For 15 crystals of the Cu3Au type, the following table gives the shear modulus, lattice parameter a and elastic constant C44 as calculated with r2SCAN in VASP 6.6.1.

| crystal | shear modulus (GPa) | a (Å) | C44 (GPa) |
|---|---|---|---|
| TiAl3 | 78.88 | 3.95 | 88 |
| MnAg3 | 32.91 | 4.09 | 55 |
| Cs3Sr | 1.17 | 7.32 | 2 |
| ScIr3 | 123.74 | 3.93 | 181 |
| YTl3 | 17.67 | 4.74 | 21 |
| Pt3Ru | 111.39 | 3.90 | 138 |
| MnPt3 | 96.41 | 3.91 | 120 |
| CaIn3 | 23.28 | 4.69 | 26 |
| NbCd3 | 52.57 | 4.28 | 67 |
| ScPt3 | 100.60 | 3.98 | 123 |
| CaCd3 | 16.72 | 4.61 | 26 |
| ZrAl3 | 74.64 | 4.08 | 82 |
| TaCo3 | 154.52 | 3.60 | 189 |
| HfIr3 | 169.62 | 3.94 | 224 |
| MgGa3 | 14.02 | 4.15 | 14 |

The shear modulus is highest for HfIr3, at 169.62 GPa, and lowest for Cs3Sr, at 1.17 GPa. The table shows a general tendency for the elastic constant C44 to increase along with the shear modulus, although not in every case. An exception is YTl3: its shear modulus of 17.67 GPa is higher than that of CaCd3 (16.72 GPa), while its elastic constant C44 of 21 GPa is lower than that of CaCd3 (26 GPa).